# Formation energy, density and mean nearest-neighbour distance of crystals of three elements, calculated

The table gives formation energy, density and mean nearest-neighbour distance of 13 crystals of three elements. These are calculated values, obtained with revPBE in SIESTA 5.4.2. Note on the mass column: it is taken from the formula and was not calculated.

| crystal | structure | formation energy (eV/atom) | density (g/cm³) | mean nearest-neighbour distance (Å) | mean atomic mass (u) |
|---|---|---|---|---|---|
| Sc3InN4 | R-3m | -1.405 | 5.2 | 2.28 | 38.2 |
| GaInS3 | R3c | -0.497 | 4.3 | 2.47 | 56.1 |
| ZrHf3O8 | I-42m | -3.426 | 9.0 | 2.08 | 62.9 |
| Zr5C2N3 | C2/m | -1.530 | 6.8 | 2.31 | 52.2 |
| YAl2Ru3 | P6/mmm | -0.377 | 7.1 | 2.65 | 74.3 |
| BaIn4Si3 | P4/mmm | -0.010 | 5.2 | 2.90 | 85.1 |
| VNi4Mo | C2/m | -0.161 | 8.7 | 2.55 | 63.6 |
| Al3InN4 | Pmmm | -0.725 | 5.3 | 2.07 | 31.5 |
| In2CdSe4 | I-4 | -0.624 | 4.9 | 2.69 | 94.0 |
| InAg3O2 | Pmma | -0.163 | 6.3 | 2.16 | 78.4 |
| GaInSe3 | R3c | -0.453 | 5.4 | 2.62 | 84.3 |
| Ni4Si3Ge | Pm | -0.390 | 6.4 | 2.32 | 49.0 |
| Nb6CN5 | P2/m | -0.994 | 8.0 | 2.20 | 53.3 |

The trend is positive. Crystals whose mean nearest-neighbour distance is larger usually show a higher mean atomic mass. The trend fails for GaInS3 and InAg3O2. Of the two, GaInS3 has the larger mean nearest-neighbour distance, at 2.47 Å against 2.16 Å. Yet its mean atomic mass of 56.1 u is lower than the 78.4 u of InAg3O2. BaIn4Si3 has the largest mean nearest-neighbour distance in the table, at 2.90 Å. Al3InN4 has the smallest, at 2.07 Å.